Listed below are formation energy and volume per atom for 7 crystals that contain zinc. None of the values is measured, since all come from SevenNet-l3i5 calculations in SevenNet.

| crystal | formation energy (eV/atom) | volume per atom (Å³) |
|---|---|---|
| Na6ZnAl2 (C2/m) | 0.083 | 27.706 |
| ZnCdTe2 (R-3m) | −0.220 | 26.373 |
| SrZn2Sb2 (P-3m1) | −0.488 | 27.975 |
| ZnCd5Se3S3 (P3m1) | −0.625 | 27.045 |
| Zn3Cd2O5 (R3m) | −1.215 | 14.133 |
| MgZn2O3 (P3m1) | −1.840 | 12.354 |
| Zn2Al3InO8 (Cm) | −2.258 | 10.820 |

Crystals with a higher formation energy tend to have a larger volume per atom. The trend does not hold for Na6ZnAl2 relative to SrZn2Sb2. The formation energy is higher for Na6ZnAl2 (0.083 eV/atom) than for SrZn2Sb2 (−0.488 eV/atom). The volume per atom of Na6ZnAl2 (27.706 Å³) is nonetheless smaller than that of SrZn2Sb2 (27.975 Å³).